**Calculated elastic constant C13 and mean nearest-neighbour distance of crystals of space group P4/mmm that contain copper**

The table lists the elastic constant C13 and mean nearest-neighbour distance of 15 crystals of space group P4/mmm that contain copper, as calculated with EAM in LAMMPS.

```
crystal     C13 (GPa)  mean nearest-neighbour distance (Å)
Co2NiCu        143.27                                 2.51
TaAl5CuW       102.73                                 2.72
Al4CuPt         69.74                                 2.55
NiCu4Ag2Pt     112.41                                 2.60
CoCu6Ag        105.41                                 2.56
ZrTiCu2        105.29                                 2.69
CuAg           109.79                                 2.74
FeCo2Cu        128.68                                 2.53
Fe6NiCu        136.95                                 2.48
Ta2Al5Cu        96.07                                 2.67
TiAlCu2         77.34                                 2.69
Fe4CoNi2Cu     124.63                                 2.52
Ti2AlCu         79.10                                 2.77
FeCu3          119.07                                 2.55
CoCu9Pt2       134.10                                 2.54
```

The elastic constant C13 ranges from 69.74 GPa for Al4CuPt to 143.27 GPa for Co2NiCu. A tendency is seen for the elastic constant C13 to fall as the mean nearest-neighbour distance rises: a larger mean nearest-neighbour distance mostly goes with a lower elastic constant C13. An exception is found in CuAg and Al4CuPt: the mean nearest-neighbour distance of CuAg is larger (2.74 Å against 2.55 Å), yet its elastic constant C13 is higher (109.79 GPa against 69.74 GPa). A mean elastic constant C13 of 85.00 GPa is found for the 5 crystals that contain aluminium, compared with 121.96 GPa for the rest. It is not shown by calculations of this kind whether all of these crystals can be made, and some of them exist only on paper.